## Crystals that contain fluorine compared by band gap and volume per atom

The band gap and volume per atom shown here were calculated for 7 crystals that contain fluorine with ABINIT at the PBE+D3(BJ) level.

```
crystal,band gap (eV),volume per atom (Å³)
MgF2 (rutile),6.941,11.15
RbF (CsCl type),6.076,19.97
Cs2SiF6 (Fm-3m),7.038,20.04
Cs2GeF6 (Fm-3m),6.064,20.83
Cs2PbF6 (Fm-3m),3.742,22.75
RbF (rock salt),5.595,23.04
RbF (zinc blende),4.693,30.51
```

For most crystals, the larger the band gap, the smaller the volume per atom. Cs2SiF6 and MgF2 go against this. Cs2SiF6 has the larger band gap (7.038 eV against 6.941 eV), yet its volume per atom, 20.04 Å³, is larger than that of MgF2, 11.15 Å³. Cs2SiF6 has the largest band gap in the table (7.038 eV), and Cs2PbF6 has the smallest band gap (3.742 eV). MgF2 and Cs2SiF6 have nearly the same band gap (6.941 eV and 7.038 eV) but clearly different volumes per atom (11.15 Å³ and 20.04 Å³).

As is usual for PBE+D3(BJ), the calculated band gaps are likely smaller than measured ones.